### Table of longitudinal speed of sound and Debye temperature for crystals of space group I4/mmm

This table gives calculated longitudinal speed of sound and Debye temperature for 9 crystals of space group I4/mmm. The method is PBEsol, and the calculations were done in VASP.

```
crystal    longitudinal speed of sound (km/s)  elastic Debye temperature (K)
Pb4TeSe2S                               3.319                            201
CuAgSn                                  3.580                            190
CuAuSn                                  3.618                            219
SrRh2Ge2                                4.810                            351
CoNiPt2                                 5.003                            380
FeO                                     6.070                            395
PtRhRu2                                 6.196                            493
Sc2Al5Rh                                7.056                            546
CrN                                     8.482                            766
```

As a rule here, the longitudinal speed of sound is higher in crystals whose Debye temperature is higher. Compare Pb4TeSe2S with CuAgSn. With 201 K against 190 K, Pb4TeSe2S has the higher Debye temperature. Its longitudinal speed of sound, however, is lower, at 3.319 km/s against 3.580 km/s.